**Table of minimum direct gap, ionisation energy and electron affinity: films that contain oxygen**

For 15 films that contain oxygen, minimum direct gap, ionisation energy and electron affinity were calculated with vdW-DF2, using SIESTA. The table gives the results. Structures come from an earlier relaxation with PBEsol.

```
crystal           crystal structure                     film  minimum direct gap (eV)  ionisation energy (eV)  electron affinity (eV)
YTaO4(010)                     P2/c                   10.8 Å                     4.20                   7.763                     3.7
Sc2O3(0001)                    R-3c                    9.4 Å                     4.18                   8.313                     4.2
CaCdS2O8(010)                  Amm2                   10.4 Å                     3.65                   7.798                     4.2
KIO3(010)                    P2_1/m                   12.7 Å                     3.40                   6.318                     2.9
ZrHfO4(001)                  P2_1/c                    5.4 Å                     3.35                   6.870                     3.5
Mg2TiSiO6(100)                    –  10 Å, Ti at the surface                     3.03                   7.029                     4.0
Mg2SiGeO6(100)                    –  10 Å, Ge at the surface                     2.59                   6.974                     4.4
LuVO4(001)                   I4_1/a                   11.0 Å                     2.53                   7.640                     5.1
Ga2O3(100)                     C2/m                   17.9 Å                     2.17                   7.401                     5.2
Pb2O3(010)                     Cmcm                    5.5 Å                     2.10                   5.554                     3.9
CdSnO3(0001)                    R-3                    5.0 Å                     1.87                   6.293                     4.4
MgGeO3(001)                    C2/c                    7.6 Å                     1.66                   6.736                     5.1
Ba3In2O6(101)                I4/mmm                    4.1 Å                     1.18                   4.479                     3.3
ZnCd2HgO4(11-20)               P3m1                    6.9 Å                     0.85                   5.925                     5.1
In2O3(001)                     C2/m                   13.2 Å                     0.77                   6.772                     6.1
```

Crystals with a higher ionisation energy mostly have a larger minimum direct gap as well. Ga2O3(100) and KIO3(010) go against this. Ga2O3(100) has the higher ionisation energy (7.401 eV against 6.318 eV), yet its minimum direct gap is smaller: 2.17 eV against 3.40 eV. Of all entries, Sc2O3(0001) shows the highest ionisation energy (8.313 eV) and Ba3In2O6(101) the lowest (4.479 eV).